Crystals that contain magnesium: calculated maximum atomic spin moment and density of states near the Fermi level

Using GPAW at the r2SCAN level, I obtained the maximum atomic spin moment and density of states near the Fermi level for 7 crystals that contain magnesium, as tabulated below. Note on the mass column: these values follow from the formulas and were not computed.

```json
[
  {"crystal": "Mg2FeBr6", "structure": "Fm-3m", "max. spin moment of an atom (μB)": 3.73, "DOS within 0.2 eV of the Fermi level (states/eV per atom)": 0.4, "mean atomic mass (u)": 64.9},
  {"crystal": "MgCoPI", "structure": "Pmm2", "max. spin moment of an atom (μB)": 2.01, "DOS within 0.2 eV of the Fermi level (states/eV per atom)": 0.3, "mean atomic mass (u)": 60.3},
  {"crystal": "Mg2MnIn", "structure": "Heusler", "max. spin moment of an atom (μB)": 4.04, "DOS within 0.2 eV of the Fermi level (states/eV per atom)": 0.5, "mean atomic mass (u)": 54.6},
  {"crystal": "MgCdCu2O4", "structure": "Pm", "max. spin moment of an atom (μB)": 0.68, "DOS within 0.2 eV of the Fermi level (states/eV per atom)": 0.3, "mean atomic mass (u)": 41.0},
  {"crystal": "Mg2FeCl6", "structure": "Fm-3m", "max. spin moment of an atom (μB)": 3.72, "DOS within 0.2 eV of the Fermi level (states/eV per atom)": 0.6, "mean atomic mass (u)": 35.2},
  {"crystal": "MgVN2", "structure": "P6_3/mmc", "max. spin moment of an atom (μB)": 0.90, "DOS within 0.2 eV of the Fermi level (states/eV per atom)": 0.2, "mean atomic mass (u)": 25.8},
  {"crystal": "Mg2FeF6", "structure": "Fm-3m", "max. spin moment of an atom (μB)": 3.84, "DOS within 0.2 eV of the Fermi level (states/eV per atom)": 0.9, "mean atomic mass (u)": 24.3}
]
```

A higher density of states near the Fermi level mostly goes along with a larger maximum atomic spin moment in this set. Compare MgCdCu2O4 and MgVN2. The density of states near the Fermi level of MgCdCu2O4 is higher (0.3 states/eV per atom against 0.2 states/eV per atom), but its maximum atomic spin moment is smaller (0.68 μB against 0.90 μB), contrary to the tendency.